### Calculated maximum shift of a host atom and defect formation energy for point defects in crystals that contain sulfur

Here 10 point defects in crystals that contain sulfur appear with their maximum shift of a host atom and defect formation energy, each computed with PBEsol using GPAW.

```json
[
  {"crystal": "WS3", "crystal structure": "Imma", "defect": "Li interstitial, cell of 33 atoms", "max. shift of a host atom (Å)": 0.12, "defect formation energy (eV)": -1.840},
  {"crystal": "GeSeS", "crystal structure": "I2_12_12_1", "defect": "Li interstitial, cell of 37 atoms", "max. shift of a host atom (Å)": 0.20, "defect formation energy (eV)": -1.046},
  {"crystal": "Ge2Se3S", "crystal structure": "–", "defect": "Se vacancy (site 3 of 3), sheet, cell of 35 atoms", "max. shift of a host atom (Å)": 0.28, "defect formation energy (eV)": 0.046},
  {"crystal": "Pb2SeS", "crystal structure": "R-3m", "defect": "Se-on-S antisite, cell of 28 atoms", "max. shift of a host atom (Å)": 0.06, "defect formation energy (eV)": 0.070},
  {"crystal": "MnBiS2Cl", "crystal structure": "C2/m", "defect": "S-on-Cl antisite, cell of 30 atoms", "max. shift of a host atom (Å)": 0.41, "defect formation energy (eV)": 0.935},
  {"crystal": "PbS2", "crystal structure": "I4/mcm", "defect": "S interstitial, cell of 25 atoms", "max. shift of a host atom (Å)": 0.89, "defect formation energy (eV)": 1.405},
  {"crystal": "SnPb3TeSe2S", "crystal structure": "Pmmm", "defect": "Pb-on-S antisite, cell of 32 atoms", "max. shift of a host atom (Å)": 0.14, "defect formation energy (eV)": 2.588},
  {"crystal": "Zn2SeS", "crystal structure": "P-4m2", "defect": "Zn vacancy, cell of 31 atoms", "max. shift of a host atom (Å)": 0.21, "defect formation energy (eV)": 3.517},
  {"crystal": "HfTaTe2S2", "crystal structure": "–", "defect": "Hf vacancy, sheet, cell of 35 atoms", "max. shift of a host atom (Å)": 0.24, "defect formation energy (eV)": 3.630},
  {"crystal": "ZnS", "crystal structure": "wurtzite", "defect": "Zn interstitial, cell of 37 atoms", "max. shift of a host atom (Å)": 0.13, "defect formation energy (eV)": 4.691}
]
```

The defect formation energy peaks at 4.691 eV for the Zn interstitial in ZnS and bottoms out at −1.840 eV for the Li interstitial in WS3. Across these crystals, the defect formation energy does not follow the maximum shift of a host atom in any clear way.

The defects are neutral, and their energies refer to atoms exchanged with the pure elements.